# Computed band gap, electron affinity and ionisation energy for films with (001) faces

The 9 films with (001) faces in the table below were calculated with PBE in CP2K 2026.2, and for each we give the band gap, electron affinity and ionisation energy. The geometries used throughout were relaxed beforehand with PBEsol, a different method from the one used for the properties.

<table>
<tr><th>crystal</th><th>crystal structure</th><th>film</th><th>band gap (eV)</th><th>electron affinity (eV)</th><th>ionisation energy (eV)</th></tr>
<tr><td>ZnSn2O5(001)</td><td>Cmcm</td><td>10.3 Å</td><td>0.785</td><td>5.82</td><td>6.601</td></tr>
<tr><td>SnS2(001)</td><td>Fd-3m</td><td>5.2 Å</td><td>1.272</td><td>4.64</td><td>5.912</td></tr>
<tr><td>MoPbO4(001)</td><td>I4_1/a</td><td>9.0 Å</td><td>2.437</td><td>4.50</td><td>6.935</td></tr>
<tr><td>ZnO(001)</td><td>rock salt</td><td>4.3 Å</td><td>0.845</td><td>4.35</td><td>5.194</td></tr>
<tr><td>Ag2CO3(001)</td><td>P2_1/m</td><td>4.9 Å</td><td>1.503</td><td>4.32</td><td>5.824</td></tr>
<tr><td>Al2O3(001)</td><td>C2/m</td><td>10.9 Å</td><td>2.750</td><td>4.04</td><td>6.790</td></tr>
<tr><td>MgZnO2(001)</td><td>–</td><td>11 Å, Zn at the surface</td><td>1.420</td><td>3.04</td><td>4.459</td></tr>
<tr><td>HfTiO4(001)</td><td>P-42_1m</td><td>18.5 Å</td><td>2.328</td><td>2.61</td><td>4.940</td></tr>
<tr><td>ZrHfO4(001)</td><td>P2_1</td><td>10.5 Å</td><td>2.375</td><td>1.43</td><td>3.804</td></tr>
</table>

Broadly, where the electron affinity is larger, the ionisation energy is higher too. The trend does not hold for ZnSn2O5(001) and MoPbO4(001). Although the electron affinity of ZnSn2O5(001) is larger (5.82 eV versus 4.50 eV), its ionisation energy (6.601 eV) is lower than that of MoPbO4(001) (6.935 eV). Of all the entries, ZnSn2O5(001) reaches the largest electron affinity (5.82 eV), while ZrHfO4(001) has the smallest electron affinity (1.43 eV).